For 16 crystals of space group C2/m that contain tellurium, the maximum zone-centre phonon frequency without LO shift and transverse speed of sound were calculated with PET-MAD-S 1.6 using UPET. The results are collected in the following table.

```
crystal,"max. phonon at Γ, no LO shift (cm⁻¹)",transverse speed of sound (km/s)
Hg2Sn2Te3Se,122,1.4
Cs2BiSbTe4,129,1.5
Pb5Te4Se,109,1.6
InCuTe2,145,1.6
K2BiSbTe4,137,1.6
Pb4Te2SeS,160,1.7
Pb4TeSe2S,169,1.7
Pb6TeSe2S3,188,1.7
Sn2Pb2Te3Se,114,1.7
Sn5PbTe6,111,1.8
Sn6Te2SeS3,172,1.9
Sn6Te3Se2S,147,1.9
AlGaTe3,279,2.0
Ge6TeSe5,210,2.4
Ge4Te3Se,168,2.5
Mg3Te2Se,301,2.7
```

A higher transverse speed of sound generally goes together with a higher maximum zone-centre phonon frequency without LO shift in this table. Sn5PbTe6 and InCuTe2 run against this tendency. Sn5PbTe6 has the higher transverse speed of sound of the two (1.8 km/s against 1.6 km/s), yet its maximum zone-centre phonon frequency without LO shift is lower (111 cm⁻¹ against 145 cm⁻¹).

The same departure is seen for Sn6Te3Se2S relative to Pb6TeSe2S3. Although Sn6Te3Se2S has the higher transverse speed of sound (1.9 km/s against 1.7 km/s for Pb6TeSe2S3), its maximum zone-centre phonon frequency without LO shift, 147 cm⁻¹, is lower than that of Pb6TeSe2S3, which is 188 cm⁻¹. Mg3Te2Se shows the highest maximum zone-centre phonon frequency without LO shift, 301 cm⁻¹, whereas Pb5Te4Se shows the lowest, 109 cm⁻¹.